# Calculated Fermi velocity, density of states near the Fermi level and volume per atom for crystals that contain gold

The table listed the Fermi velocity, density of states near the Fermi level and volume per atom of 11 crystals that contain gold, calculated with PBEsol in GPAW.

```
crystal    structure  mean Fermi velocity (×10⁵ m/s)  DOS within 0.2 eV of the Fermi level (states/eV per atom)  volume per atom (Å³)
GaAuSe2         P3m1                           2.997                                                      0.296                 25.33
InAgAuPd       F-43m                          11.566                                                      0.322                 17.05
YAuTeO          P3m1                           2.989                                                      0.343                 22.36
TiAu       CsCl type                           2.699                                                      1.368                 16.83
Cu2AuBi        F-43m                           7.234                                                      0.469                 17.56
Li2TiAu       P4/mmm                           2.976                                                      0.720                 15.41
LiAlCuAu       F-43m                          11.762                                                      0.262                 13.82
AgAu2Pt        F-43m                           9.059                                                      0.327                 16.56
InCuAgAu       F-43m                          13.355                                                      0.262                 16.54
AgAu3     Cu3Au type                          10.079                                                      0.266                 17.08
AuSbSe2          R3m                           7.238                                                      0.565                 22.43
```

The Fermi velocity ranged from 2.699 ×10⁵ m/s for TiAu to 13.355 ×10⁵ m/s for InCuAgAu. The table showed a tendency for crystals of higher density of states near the Fermi level to have a lower Fermi velocity. The tendency did not hold for AgAu2Pt and GaAuSe2. With a higher density of states near the Fermi level (0.327 states/eV per atom against 0.296 states/eV per atom), AgAu2Pt nevertheless had the higher Fermi velocity of the two (9.059 ×10⁵ m/s against 2.997 ×10⁵ m/s). A mean Fermi velocity of 11.015 ×10⁵ m/s was found for the 4 crystals that contain silver, compared with 5.414 ×10⁵ m/s for the remainder.